### Data on shear modulus, density, Poisson's ratio and mean nearest-neighbour distance for crystals that contain magnesium

Calculations with PET-MAD-S 1.6 in UPET 0.3.1 give the shear modulus, density, Poisson's ratio and mean nearest-neighbour distance of 18 crystals that contain magnesium, collected in the table.

| crystal | shear modulus (GPa) | density (g/cm³) | Poisson's ratio | mean nearest-neighbour distance (Å) |
|---|---|---|---|---|
| MgPb2TeSe2 (I4/mmm) | 17.01 | 7.0 | 0.34 | 2.93 |
| MgTe (rock salt) | 31.65 | 4.8 | 0.22 | 2.98 |
| Mg6TeSe3S2 (Pm) | 18.01 | 3.0 | 0.33 | 2.53 |
| Mg2Zn2TeSeS2 (Pm) | 22.76 | 3.9 | 0.32 | 2.45 |
| Mg10Al3Cd (Cm) | 23.04 | 2.4 | 0.28 | 2.87 |
| MgZr2Hf (Pmm2) | 28.89 | 7.1 | 0.32 | 3.14 |
| MgCdHgS3 (P3m1) | 15.58 | 4.8 | 0.38 | 2.50 |
| MgPd (CsCl type) | 30.72 | 6.9 | 0.35 | 2.73 |
| MgCd4S5 (I-4) | 15.98 | 4.3 | 0.38 | 2.50 |
| Mg3Al2S6 (Pnnm) | 26.38 | 2.4 | 0.29 | 2.31 |
| Mg10TlPb (C2) | 17.27 | 3.9 | 0.31 | 3.18 |
| Na2MgF4 (I4/mmm) | 34.86 | 2.8 | 0.26 | 2.01 |
| YMgAg (P6_3/mmc) | 18.40 | 5.3 | 0.34 | 2.96 |
| MgZnTeSe (Pmm2) | 19.99 | 4.5 | 0.31 | 2.56 |
| CaMg2AsN (C2/m) | 41.72 | 2.8 | 0.19 | 2.25 |
| Mg4Hg2Te3Se3 (P3m1) | 13.99 | 5.0 | 0.35 | 2.66 |
| Mg5Cd (P-62m) | 20.65 | 3.0 | 0.28 | 3.11 |
| Mg4V2O9 (P-3c1) | 77.06 | 3.8 | 0.29 | 1.88 |

Averaged over the 5 crystals that contain sulfur, the Poisson's ratio is 0.34. The remaining crystals average 0.30. A higher Poisson's ratio mostly goes with a lower shear modulus. The trend does not hold for MgPd and Mg10TlPb. Although the Poisson's ratio of MgPd is higher (0.35 versus 0.31), its shear modulus, 30.72 GPa, is higher than that of Mg10TlPb, 17.27 GPa.